**Ionisation energy and band gap of sheets that contain indium**

The table lists the ionisation energy and band gap of 7 sheets that contain indium, calculated with r2SCAN+D4 in VASP 6.6.1. These calculations used structures relaxed in advance with PBE+D3(BJ).

```
crystal            form  ionisation energy (eV)  band gap (eV)
InSe       single layer                   6.303          2.106
InBiTeSe2  single layer                   5.537          0.714
In2SeS         2 layers                   6.214          1.568
InS            2 layers                   6.376          1.833
MgIn2Se4       2 layers                   5.607          1.036
Ga5InTe6       2 layers                   5.113          1.470
In3TeSeS   single layer                   6.091          1.963
```

- In general, the ionisation energy is higher where the band gap is larger.
- InSe departs from this tendency: its band gap is larger than that of InS (2.106 eV against 1.833 eV), yet its ionisation energy is lower (6.303 eV against 6.376 eV).
- For the 3 crystals that contain sulfur, the band gap averages 1.788 eV. The remaining crystals average 1.331 eV.
- The band gap ranges from 0.714 eV for InBiTeSe2 to 2.106 eV for InSe.